The table lists the band gaps of 15 crystals that contain aluminium, calculated with LDA in ABINIT. Before these calculations, r2SCAN relaxes the crystal structures. The mean atomic mass does not come from the calculations. It follows from the formula.

| crystal | mean atomic mass (u) | band gap (eV) |
|---|---|---|
| TiAlWMo (P4mm) | 88.66 | 0.0 |
| TiNbAlW (P4mm) | 87.90 | 0.0 |
| Al2O3 (R-3c) | 20.39 | 6.3 |
| YAl4N5 (I4/m) | 26.69 | 2.4 |
| Al2PN (P3m1) | 24.74 | 0.0 |
| Al2GaInN4 (Pm) | 36.82 | 1.7 |
| ZrAl3 (I4/mmm) | 43.04 | 0.0 |
| AlGa2SbP2 (P3m1) | 58.36 | 0.0 |
| AlIn3N4 (Pm) | 53.43 | 0.4 |
| GaAlN2 (P3m1) | 31.18 | 2.9 |
| Al2O3 (C2/m) | 20.39 | 4.7 |
| AlSbO4 (I-4) | 35.46 | 3.1 |
| AlIn3N4 (R-3m) | 53.43 | 0.8 |
| AlNi (CsCl type) | 42.84 | 0.0 |
| AlPO4 (I-4) | 20.33 | 5.7 |

The mean atomic mass and the band gap largely move in opposite directions. AlIn3N4 (R-3m) breaks the pattern relative to Al2PN. Its mean atomic mass is higher (53.43 u against 24.74 u), and still its band gap is larger (0.8 eV against 0.0 eV). The mean band gap is 5.0 eV for the 4 crystals that contain oxygen and 0.7 eV for all others.